For this exercise we take 12 crystals of space group P4/mmm and tabulate their Poisson's ratio and mean nearest-neighbour distance, values that were calculated with rev-vdW-DF2 using CP2K.

```
crystal  Poisson's ratio  mean nearest-neighbour distance (Å)
Na2HF               0.20                               2.3181
Cd2TeSe             0.31                               2.9636
ZrNbCN              0.23                               2.2583
Pb2TeSe             0.25                               3.2178
Sn2TeSe             0.25                               3.1452
TiMoN2              0.33                               2.1421
TiNbN2              0.27                               2.1705
HfNbC2              0.20                               2.2706
AgPt                0.38                               2.7760
LaSnPb2             0.32                               3.5021
Ge2TeSe             0.20                               2.9399
Cd2TeS              0.30                               2.9199
```

If we compare the Poisson's ratio with the mean nearest-neighbour distance, no clear pattern emerges from these crystals.